Maximum zone-centre phonon frequency without LO shift, minimum optical phonon frequency, formation energy and volume per atom of crystals that contain silicon

In this exercise we look at 21 crystals that contain silicon. Their maximum zone-centre phonon frequency without LO shift, minimum optical phonon frequency, formation energy and volume per atom were calculated with SevenNet-l3i5, using SevenNet 0.13.0, and are listed in the table.

```
crystal      structure  max. phonon at Γ, no LO shift (cm⁻¹)  min. optical phonon at Γ (cm⁻¹)  formation energy (eV/atom)  volume per atom (Å³)
EuSiN2            P3m1                                   926                              109                      -0.681                  14.1
Pd3Pt3Si2         Pmmm                                   235                             -118                      -0.401                  14.8
TaW3Si5             Cm                                   445                               63                      -0.299                  14.7
SiGeP2O             Cc                                   747                               84                      -0.590                  18.3
SiGeSn2O8         C2/m                                   773                              122                      -1.791                  10.7
AuPtSi2         P2_1/m                                   377                               18                      -0.307                  17.1
Cd2SiO4           Pbam                                   732                               78                      -1.626                  11.3
Sc2SiSnO7           Cm                                  1026                               71                      -2.758                  13.3
Ni2Pd2SiGe3         Pm                                   349                               78                      -0.407                  14.9
Ru3Si            Fm-3m                                   226                               66                      -0.105                  13.6
W2MoSi5Ge           Cm                                   468                               93                      -0.332                  14.0
Ni2SiGe         Pmn2_1                                   350                              116                      -0.413                  12.9
Ti7NiSi8            Cm                                   466                               61                      -0.681                  14.7
CoRu3Si8         Pm-3m                                   368                               47                      -0.366                  14.7
Ni2SiGe         P2_1/m                                   359                              112                      -0.413                  12.9
TiNbSi3Ge           C2                                   419                              126                      -0.515                  14.9
Sr3Si2As4         C2/c                                   394                               48                      -0.837                  27.6
KGaSiO4           P6_3                                  1047                              -32                      -2.346                  15.4
ZnCrSi              C2                                   357                               59                      -0.010                  13.2
AlTlSiO4          P6_3                                  1033                               33                      -2.505                  15.6
FeCo6RuSi8          R3                                   435                              126                      -0.595                  11.2
```

Looking at the formation energy column, the highest value belongs to ZnCrSi (-0.010 eV/atom) and the lowest to Sc2SiSnO7 (-2.758 eV/atom). A higher maximum zone-centre phonon frequency without LO shift mostly goes with a lower formation energy in this table. Compare TaW3Si5 with Ni2SiGe (Pmn2_1). The maximum zone-centre phonon frequency without LO shift of TaW3Si5 is higher (445 cm⁻¹ against 350 cm⁻¹), while its formation energy is higher (-0.299 eV/atom against -0.413 eV/atom). For the 6 crystals that contain oxygen, the formation energy averages -1.936 eV/atom. The other crystals average -0.424 eV/atom.

A reminder for the table of phonon frequencies: imaginary frequencies are written as negative numbers, and their presence means the structure is unstable in this form.